## Crystals of three elements compared by mean nearest-neighbour distance, density of states near the Fermi level and density

Here 10 crystals of three elements appear with their mean nearest-neighbour distance, density of states near the Fermi level and density, each computed with PBEsol using VASP 6.6.1.

| crystal | structure | mean nearest-neighbour distance (Å) | DOS within 0.2 eV of the Fermi level (states/eV per atom) | density (g/cm³) |
|---|---|---|---|---|
| InAgAu | P6_3/mmc | 2.770 | 0.221 | 12.631 |
| Zr4HfN5 | I4/mmm | 2.260 | 0.322 | 8.699 |
| TiMoSi4 | C2/m | 2.610 | 0.328 | 5.217 |
| TiMoSi4 | P4/mmm | 2.611 | 0.333 | 5.228 |
| Ti2CrN3 | Immm | 2.056 | 0.360 | 5.827 |
| NbSnH4 | R-3m | 1.990 | 0.405 | 6.941 |
| TiNbSi2 | Immm | 2.566 | 0.487 | 5.510 |
| YIn3Si2 | P6/mmm | 2.967 | 0.588 | 5.902 |
| FeCoPd2 | Pmmm | 2.626 | 0.997 | 10.504 |
| CoNi2Pt | P2/m | 2.542 | 1.331 | 13.107 |

Sorting by the density leaves the mean nearest-neighbour distance without any clear pattern. NbSnH4 shows the smallest mean nearest-neighbour distance, 1.990 Å, and YIn3Si2 the largest, 2.967 Å.